A table of volume per atom and band gap for crystals of space group R3m that contain selenium

Using r2SCAN+D4 in VASP, we calculated the volume per atom and band gap of 8 crystals of space group R3m that contain selenium, and the results are listed below.

```
crystal     volume per atom (Å³)  band gap (eV)
InSe                       29.84           0.84
Hg4Te3Se                   33.63           0.00
Sb2TeSeS                   27.94           0.84
Mg4CdSe2S3                 24.31           2.81
InBiSe3                    27.44           1.07
ZnCdSe2                    25.43           1.21
BiSbTe2Se                  32.21           0.39
CdHgSeS                    27.19           0.19
```

Crystals with a larger volume per atom tend to have a smaller band gap, though there are exceptions. Counterexample: InSe, volume per atom 29.84 Å³, band gap 0.84 eV, against CdHgSeS, volume per atom 27.19 Å³, band gap 0.19 eV. The volume per atom is larger for InSe, the band gap larger. At the top end of the volume per atom range sits Hg4Te3Se with 33.63 Å³, and at the bottom end sits Mg4CdSe2S3 with 24.31 Å³.